Here we look at 18 crystals of space group P4/mmm. Their transverse speed of sound, elastic constant C33 and bulk modulus were calculated in VASP with PBEsol, and the table below shows the results.

```
crystal    transverse speed of sound (km/s)  C33 (GPa)  bulk modulus (GPa)
TiRu6W                                 3.41        430              303.21
AgIr3                                  2.67        361              276.64
WMoO6                                  4.68        613              236.15
TiAlRu2                                3.53        389              227.81
ZrTaB2                                 3.74        492              215.61
Sc3InN4                                5.04        354              202.72
Ta3In                                  2.32        216              169.64
Sr2HfPbO6                              3.26        298              149.73
BaPdO2                                 2.86        142              114.27
CdCu                                   1.72        111              108.92
NaCdO2                                 2.73        218              101.77
CaMg2PN                                5.09        179               84.83
Zn2AsH                                 2.08        140               84.53
Y3Zn2Ag                                2.31        101               68.96
BaPd2Bi2                               1.57         98               59.40
Na2AgN                                 2.40        190               36.65
CsPbBrCl2                              1.48         54               23.91
K2PtI4                                 1.09         16                9.94
```

The transverse speed of sound ranges from 1.09 km/s for K2PtI4 up to 5.09 km/s for CaMg2PN. Crystals with a higher elastic constant C33 tend to have a higher transverse speed of sound as well. Contrary to this tendency, AgIr3 has a higher elastic constant C33 than CaMg2PN (361 GPa against 179 GPa), while its transverse speed of sound is lower (2.67 km/s against 5.09 km/s). Likewise, the transverse speed of sound of TiRu6W, 3.41 km/s, is lower than that of Sc3InN4, 5.04 km/s, even though the elastic constant C33 of TiRu6W is higher (430 GPa versus 354 GPa). Grouping the crystals gives the following means for the transverse speed of sound: 4.18 km/s for the 3 that contain nitrogen, and 2.63 km/s for the remainder. In elastic constant C33, AgIr3 and Sc3InN4 hardly differ (361 GPa against 354 GPa). In transverse speed of sound, however, they do: 2.67 km/s for AgIr3, 5.04 km/s for Sc3InN4.